### Distance to the site's neighbours and gap between filled and empty levels of point defects in crystals that contain calcium

Here we compare 8 point defects in crystals that contain calcium by their distance to the site's neighbours and gap between filled and empty levels. Every value comes from an r2SCAN+D4 calculation in the unnamed code.

\begin{tabular}{lrrrr}
\hline
crystal & crystal structure & defect & mean distance to neighbours (Å) & gap between filled and empty levels (eV) \\
\hline
Sr2Ca2BiSbO & I4mm & As-doped, cell of 35 atoms & 3.282 & 1.176 \\
Ca3SiO & Imma & P-doped, cell of 30 atoms & 2.591 & 0.000 \\
SrCa2F6 & I4/mmm & 10\% In & 2.427 & 0.741 \\
CaCu2S2 & P-3m1 & As-doped, cell of 45 atoms & 2.373 & 0.000 \\
Ca2SiO4 & I4/mmm & 5\% Se & 2.304 & 4.566 \\
Ca2Ga2O5 & Ima2 & S-doped, cell of 36 atoms & 2.244 & 2.509 \\
CaZn3O4 & R3m & 6.25\% F & 2.173 & 0.000 \\
CaC2 & C2/m & B-doped, cell of 24 atoms & 1.361 & 1.099 \\
\hline
\end{tabular}

The distances to the site's neighbours scatter without a clear trend when we order the crystals by gap between filled and empty levels.